Crystals that contain indium: calculated elastic constant C44, bulk modulus and Debye temperature

The values in the table below are the elastic constant C44, bulk modulus and Debye temperature of 9 crystals that contain indium, calculated with SevenNet-l3i5 using SevenNet.

```
crystal      structure  C44 (GPa)  bulk modulus (GPa)  elastic Debye temperature (K)
Sc2InN3          P-3m1       83.3              179.70                            603
AlInCu3O6          R3m        8.7              149.63                            272
InTlAs2          P-4m2       18.9               40.99                            170
TiInP2          P4/mmm       29.9               92.00                            356
In3AsP2           P3m1       26.6               55.06                            270
AlGa2In2As5        R3m       24.3               55.00                            262
AlGaIn2Se6          R3        6.8               60.00                            175
VInSi2O8         I-4m2       40.3              193.27                            557
GaInCd2O5     P6_3/mmc       22.8              130.03                            299
```

No crystal in the table has a bulk modulus above that of VInSi2O8, which is 193.27 GPa, or below that of InTlAs2, which is 40.99 GPa. The bulk modulus and the Debye temperature broadly go together here, so that a higher bulk modulus usually comes with a higher Debye temperature. AlInCu3O6 and TiInP2 go against the trend. With a bulk modulus of 149.63 GPa, AlInCu3O6 lies above TiInP2 at 92.00 GPa, while its Debye temperature is lower, at 272 K against 356 K. Averaged over the 3 crystals that contain arsenic, the bulk modulus is 50.35 GPa, compared with 134.10 GPa for the rest.